Below are the density and volume per atom of 11 crystals of three elements. The values come from PBE calculations done in VASP, not from measurement. With PBE, volumes usually end up slightly above measured values, and densities correspondingly slightly too low.

```
crystal    structure  density (g/cm³)  volume per atom (Å³)
GaInO            R3m              5.8                  19.0
HoSiI4         F-43m              5.5                  35.0
WHCl6           R-3m              2.7                  30.9
ZrB4C2         F-43m              3.1                  12.2
KCd2P2          Fmmm              4.3                  24.9
HfTa4F        P6/mmm             13.8                  18.5
TiAl2N3         P3m1              3.6                  11.2
Y2Ta2F         P-6m2              8.1                  23.0
Mg5NiTe6       P-3m1              5.1                  25.5
MgZn2O3         P3m1              4.6                  12.3
Al2Ga3Sb5      I-4m2              4.8                  30.1
```

No clear tendency links the volume per atom to the density in this table. Density is the mean atomic mass divided by the volume per atom. With the mass in u and the volume in Å³, multiplying by 1.6605 gives the density in g/cm³. The largest volume per atom belongs to HoSiI4, at 35.0 Å³. The smallest belongs to TiAl2N3, at 11.2 Å³.